## Crystals that contain mercury: band gaps

We calculated the band gaps of 14 crystals that contain mercury with r2SCAN, using GPAW 26.7.0, and the results are listed below. Before running these calculations, we relaxed all structures with PBEsol. The mean atomic mass does not come out of the calculations but follows from the chemical formula.

| crystal | structure | mean atomic mass (u) | band gap (eV) |
|---|---|---|---|
| LiHgAs3O6 | R3 | 48.0 | 2.57 |
| Cs2HgI4 | P2_1 | 139.1 | 2.46 |
| Ba2HgO3 | C2/c | 87.2 | 1.72 |
| Mg3HgTe3S | P3m1 | 86.0 | 1.14 |
| ZnHgSeS | R3m | 94.3 | 0.73 |
| HgZnTe2 | P-4m2 | 130.3 | 0.64 |
| HgGeO3 | R-3c | 64.2 | 0.54 |
| Cd3HgTe2Se2 | Pm | 118.9 | 0.39 |
| Cd5HgTe4Se2 | P3m1 | 119.2 | 0.31 |
| Cd2Hg2Se3S | Pm | 111.9 | 0.27 |
| HgSiN2 | P3m1 | 64.2 | 0.00 |
| HgO | rock salt | 108.3 | 0.00 |
| Al4FeHgSe8 | F-43m | 71.2 | 0.00 |
| Cs2HgBiCl6 | P4/mmm | 88.8 | 0.00 |

Ba2HgO3 and Cs2HgBiCl6 almost match in mean atomic mass, at 87.2 u and 88.8 u, but differ clearly in band gap, at 1.72 eV and 0.00 eV. Knowing the mean atomic mass of one of these crystals tells you little about its band gap.